Calculated band gap and net spin moment per atom of crystals that contain sodium

We calculated the band gap and net spin moment per atom for 11 crystals that contain sodium and collected the results in the table below. The method was PBEsol, and the program was CP2K 2026.2. The column with the mean atomic mass was taken from the formulas, not from the calculations.

```
crystal            band gap (eV)  net moment per atom (μB)  mean atomic mass (u)
Na2MnF6 (Fm-3m)            2.593                      0.33                  23.9
NaCrS2 (P-3m1)             1.121                      0.75                  34.8
NaCrSe2 (R-3m)             0.678                      0.75                  58.2
Na2IrO3 (C2/m)             0.000                      0.16                  47.7
Na2FeO4 (Cmcm)             0.602                      0.29                  23.7
Na3CeF6 (Fm-3m)            1.897                      0.10                  32.3
NaCeTi2O6 (Fm-3m)          1.726                      0.10                  35.5
NaCrO2 (R-3m)              1.446                      0.75                  26.7
Na3Cr3GeO8 (P2/m)          1.637                      0.20                  28.4
Na2OsBr6 (Fm-3m)           0.000                      0.22                  79.5
Cs2NaCoF6 (Fm-3m)          0.000                      0.40                  46.2
```

We also compared the net spin moment per atom with the band gap, but in this table the two showed no clear relation. It was also useful to average by group. For the 4 crystals that contain chromium, the mean net spin moment per atom came to 0.61 μB, compared with 0.23 μB for the remaining crystals.